# Computed volume per atom and formation energy for crystals that contain calcium

The table below lists the volume per atom and formation energy of 13 crystals that contain calcium, all calculated with PBEsol in the unnamed plane-wave code.

```
crystal             volume per atom (Å³)  formation energy (eV/atom)
Ca2LiOsO6 (Fm-3m)                  11.00                     −2.0409
Ca4LiB3N6 (Im-3m)                  12.45                     −1.2121
CaMgO2 (Pmn2_1)                    13.53                     −2.7611
CaWPb2O6 (I4/m)                    13.88                     −2.0253
BaCaW2O8 (I-4)                     14.66                     −2.6683
Ca5CdO6 (Cm)                       15.88                     −2.6433
CaMgZn4As4 (P2/m)                  19.55                     −0.4753
Ca3Ag2AuSb2P (Pm)                  22.05                     −0.7680
Ca3Ag3Sb2P (P-6)                   22.16                     −0.7490
CaCuSb (P6_3/mmc)                  22.54                     −0.6829
Ca2MgGe2Pb (I-4)                   27.66                     −0.3115
Ca2GaAgSe4 (I-42m)                 29.10                     −1.0305
Sr3Ca (P6_3/mmc)                   49.24                      0.0123
```

Of all the crystals here, Sr3Ca has the highest formation energy, at 0.0123 eV/atom, and CaMgO2 the lowest formation energy, at −2.7611 eV/atom. The volume per atom and the formation energy move together for most of these crystals, a larger volume per atom generally coming with a higher formation energy. The comparison of Ca2GaAgSe4 with CaMgZn4As4 goes against the trend. With 29.10 Å³ to 19.55 Å³, Ca2GaAgSe4 has the larger volume per atom, but with −1.0305 eV/atom to −0.4753 eV/atom, its formation energy is the lower of the two. A mean formation energy of −2.4278 eV/atom for the 5 crystals that contain oxygen compares with −0.6521 eV/atom for all the others.